### Elastic constant C12, maximum zone-centre phonon frequency without LO shift and effective electron mass computed for crystals of space group P-62m

The table below lists the elastic constant C12, maximum zone-centre phonon frequency without LO shift and effective electron mass of 7 crystals of space group P-62m, all calculated with PBEsol in VASP 6.6.1.

```
crystal  C12 (GPa)  max. phonon at Γ, no LO shift (cm⁻¹)  electron mass (mₑ)
K5AgTe3      19.16                                 146.1                0.24
NaSrSb       14.50                                 200.8                0.16
BaNaP        20.50                                 208.1                0.31
NaSrP        19.91                                 248.1                0.19
NaCaP        24.38                                 292.4                0.26
CaLiP        23.59                                 398.2                0.35
ThCs2F6      36.75                                 439.5                0.91
```

The maximum zone-centre phonon frequency without LO shift tends to follow the elastic constant C12, being higher for most crystals whose elastic constant C12 is higher. K5AgTe3 and NaSrSb go against this tendency: with an elastic constant C12 of 19.16 GPa, K5AgTe3 exceeds NaSrSb (14.50 GPa) in this respect, yet its maximum zone-centre phonon frequency without LO shift, 146.1 cm⁻¹, is lower than that of NaSrSb, 200.8 cm⁻¹.